### The mean nearest-neighbour distance and surface energy of films that contain bismuth

Here we have 13 films that contain bismuth. For each one the table gives the mean nearest-neighbour distance and surface energy. These are calculated values, from PET-OMat-S runs in UPET 0.3.1.

```
crystal              crystal structure    film  mean nearest-neighbour distance (Å)  surface energy (J/m²)
Al3Ga3Bi2SbAs3(010)                 Cm  12.8 Å                                2.546                   0.36
GaIn4Bi5(100)                    I-4m2   7.2 Å                                2.923                   0.26
CuBiS2(010)                       Pnma   9.7 Å                                2.344                   0.33
CaMnBi2(100)                    P4/nmm   9.1 Å                                2.889                   0.39
AlInBi2(11-20)                    R-3m   6.4 Å                                2.937                   0.37
InNi3Bi(11-20)                   P-6m2   8.5 Å                                2.542                   0.75
PtBi(11-20)                  NiAs type   8.7 Å                                2.792                   0.49
CeBiS2O(100)                    P4/nmm   6.0 Å                                2.551                   0.62
Ni2BiAs(11-20)                   P-6m2   3.8 Å                                2.391                   0.40
BiS2(001)                         C2/m  22.0 Å                                2.433                   0.10
AlNiPdBi(100)                   Pmn2_1   6.3 Å                                2.506                   0.90
Ga2BiAs(11-20)                     R3m   6.4 Å                                2.565                   0.35
PdBiSb(001)                        P-1   6.3 Å                                2.784                   0.25
```

Start with the extremes. AlInBi2(11-20) has the largest mean nearest-neighbour distance in the table, at 2.937 Å. CuBiS2(010) has the smallest, at 2.344 Å. In this table, knowing the surface energy of a crystal tells you little about its mean nearest-neighbour distance. The two are not clearly linked.